Listed below are 12 crystals of three elements together with their density and formation energy, as calculated with PBEsol in VASP.

<table>
<tr><th>crystal</th><th>structure</th><th>density (g/cm³)</th><th>formation energy (eV/atom)</th></tr>
<tr><td>Hf4AlGa</td><td>P4/mcc</td><td>11.57</td><td>-0.3454</td></tr>
<tr><td>Pd8SiGe3</td><td>Pmm2</td><td>10.51</td><td>-0.4711</td></tr>
<tr><td>AlCuO2</td><td>I-42d</td><td>4.69</td><td>-1.9424</td></tr>
<tr><td>Ga2InSb3</td><td>P3m1</td><td>5.60</td><td>-0.0807</td></tr>
<tr><td>Zr3Hf2O10</td><td>I4/mmm</td><td>8.16</td><td>-3.5604</td></tr>
<tr><td>BaIn2Si2</td><td>P4mm</td><td>4.55</td><td>-0.0302</td></tr>
<tr><td>Ta2Pb3O8</td><td>C2</td><td>9.49</td><td>-2.0601</td></tr>
<tr><td>In2Ni2Au</td><td>P3m1</td><td>10.89</td><td>-0.1759</td></tr>
<tr><td>ZrTiO4</td><td>I4_1/a</td><td>5.29</td><td>-3.3502</td></tr>
<tr><td>Y2ZnS4</td><td>spinel</td><td>3.85</td><td>-1.7012</td></tr>
<tr><td>V3IrO8</td><td>C2/m</td><td>6.64</td><td>-2.0750</td></tr>
<tr><td>W2Si3Ge</td><td>C2/m</td><td>10.55</td><td>-0.3226</td></tr>
</table>

No clear connection between the density and the formation energy emerges from these data.